**Films with (0001) faces, calculated work function, density of states near the Fermi level and surface energy**

For 8 films with (0001) faces, work function, density of states near the Fermi level and surface energy were calculated with PBE using Quantum ESPRESSO. The results are tabulated below.

| crystal | crystal structure | film | work function (eV) | DOS within 0.2 eV of the Fermi level (states/eV per atom) | surface energy (J/m²) |
|---|---|---|---|---|---|
| Ta2NbCo9(0001) | P-3m1 | 18.9 Å | 4.9 | 1.217 | 2.736 |
| NbSi2(0001) | P6_222 | 8.8 Å | 4.0 | 0.789 | 2.248 |
| Cu(0001) | hcp | 8.4 Å | 4.8 | 0.369 | 1.311 |
| Pt2Si3(0001) | P6_3/mmc | 12.1 Å | 4.3 | 0.306 | 1.102 |
| GaCu3(0001) | P6_3/mmc | 6.4 Å | 4.7 | 0.434 | 1.073 |
| Ti2O3(0001) | R-3c | 4.7 Å | 3.3 | 0.665 | 1.042 |
| In(0001) | P6_3/mmc | 19.4 Å | 3.8 | 0.534 | 0.318 |
| Pb(0001) | hcp | 5.8 Å | 3.7 | 0.501 | 0.198 |

In most cases, the work function increases as the surface energy does. NbSi2(0001) departs from this. Its surface energy is higher than that of GaCu3(0001) (2.248 J/m² against 1.073 J/m²), yet its work function is smaller (4.0 eV against 4.7 eV). Of the crystals listed, Ta2NbCo9(0001) has the highest surface energy (2.736 J/m²) and Pb(0001) the lowest surface energy (0.198 J/m²).